We calculated the minimum direct gap and effective hole mass of 11 crystals that contain germanium with GLLB-SC, running the calculations in GPAW 26.7.0. The table gathers the results. Before these calculations, the crystal structures had been relaxed with a different method, rVV10. Note the difference in origin: the mean atomic mass follows from the formula, not from the calculations.

```
crystal,structure,minimum direct gap (eV),mean atomic mass (u),hole mass (mₑ)
SiGeP2,P3m1,1.95,41,0.51
Sc2Ge2S5,P-3m1,1.73,44,0.47
Ge2SeS,Pmn2_1,1.98,64,0.40
Ge3SnTeSe3,Pm,0.92,88,0.41
Ge2TeSe,Pmc2_1,1.06,88,0.53
Sc2Ge2Te5,P-3m1,1.32,97,0.47
Ge4Sn4Te9S3,P1,0.81,100,0.73
ScGe2SbTe5,P3m1,0.79,106,0.17
GeSnBi4Se8,C2/m,0.79,119,0.22
GeBiSbTe4,R3m,0.62,131,0.75
GeBi3SbTe7,P3m1,0.73,143,0.11
```

In this table, minimum direct gap and mean atomic mass tend to pull against each other, with a larger minimum direct gap in most cases pairing with a lower mean atomic mass. Sc2Ge2Te5 and Ge3SnTeSe3 run against this tendency. Sc2Ge2Te5 has the larger minimum direct gap of the two (1.32 eV and 0.92 eV), while its mean atomic mass is higher (97 u and 88 u).